## Computed elastic constant C13, Poisson's ratio, minimum optical phonon frequency and elastic constant C12 for a set of crystals that contain silicon

The following table collects elastic constant C13, Poisson's ratio, minimum optical phonon frequency and elastic constant C12 for 18 crystals that contain silicon. These are calculated values, obtained with PET-OMat-S using UPET 0.3.1.

\begin{tabular}{lrrrr}
\hline
crystal & C13 (GPa) & Poisson's ratio & min. optical phonon at Γ (cm⁻¹) & C12 (GPa) \\
\hline
YFeNiSi2 (I-4m2) & 99 & 0.234 & 172.3 & 76 \\
HfSi2C3 (I-4m2) & 123 & 0.372 & 154.1 & 42 \\
ZrCu2Si2 (I4/mmm) & 102 & 0.287 & 146.2 & 102 \\
Ti2Pt2SiGe (P-4m2) & 129 & 0.322 & 105.8 & 88 \\
Zr2TaSi2 (P4/mbm) & 98 & 0.241 & 100.1 & 93 \\
Ti2TaSiC4 (P3m1) & 141 & 0.335 & 93.6 & 125 \\
Si5Ge (P3m1) & 35 & 0.214 & 87.4 & 44 \\
Si14SnC (P-42m) & 62 & 0.238 & 84.8 & 59 \\
Zr5SiN8 (I-4) & 63 & 0.371 & 79.2 & 132 \\
CoNi7Si4 (P-3m1) & 117 & 0.362 & 78.9 & 223 \\
Co2PdSi6 (P-3m1) & 114 & 0.352 & 75.1 & 109 \\
CoNi2PtSi8 (P4mm) & 127 & 0.372 & 73.6 & 94 \\
Mo6Si2Ge (P-62m) & 179 & 0.370 & 63.4 & 218 \\
Ti3Co3SiGe2 (P-6) & 133 & 0.294 & 45.8 & 107 \\
Hf2SiSnO8 (I-4m2) & 135 & 0.429 & 22.2 & 209 \\
LaOs3Si2 (P6/mmm) & 157 & 0.337 & -55.1 & 167 \\
TaNiSi2 (I4/mmm) & 97 & 0.389 & -140.8 & 197 \\
SiC5N8 (R-3m) & 50 & 0.245 & -701.5 & 274 \\
\hline
\end{tabular}

Crystals with a higher minimum optical phonon frequency tend to have a lower elastic constant C12. An exception is ZrCu2Si2. Its minimum optical phonon frequency (146.2 cm⁻¹) is higher than that of Si14SnC (84.8 cm⁻¹), while its elastic constant C12 (102 GPa) is higher than that of Si14SnC (59 GPa). Among the crystals in the table, YFeNiSi2 has the highest minimum optical phonon frequency (172.3 cm⁻¹), and SiC5N8 has the lowest minimum optical phonon frequency (-701.5 cm⁻¹). A negative entry in this phonon table should be read as an imaginary frequency. Where such a frequency appears, the structure is not stable in the form shown.